The table lists the Young's modulus and lattice parameter b of 13 crystals of space group P1, calculated with SevenNet-0+D3(BJ) in SevenNet.

```
crystal       Young's modulus (GPa)  b (Å)
Zn4Si3GeN8                    254.3   5.30
Mg4Hf2SiSnN8                  150.7   5.84
SiGe3N4O2                     142.3   5.42
ScInSiGeO7                    138.2   5.48
ZnBe2Cd3O6                     96.7   5.65
Al3Ga4As7                      78.1   6.95
Hf3TiSe8                       68.3   6.34
ZnBe2Cd3S6                     68.0   6.66
ZnBe2Cd3Se6                    53.0   7.01
In4Te3S3                       19.4   6.94
ZrHf2TiCl16                    17.0   7.18
SbI3Cl7F                        9.7   7.16
SbI3Cl3F5                       8.0   6.35
```

The Young's modulus was highest for Zn4Si3GeN8 (254.3 GPa) and lowest for SbI3Cl3F5 (8.0 GPa). Crystals with a larger lattice parameter b generally had a lower Young's modulus, although the trend was not strict. The trend was broken by ZnBe2Cd3Se6 and SbI3Cl3F5: although the lattice parameter b was larger for ZnBe2Cd3Se6 (7.01 Å) than for SbI3Cl3F5 (6.35 Å), the Young's modulus of ZnBe2Cd3Se6 was higher, at 53.0 GPa against 8.0 GPa.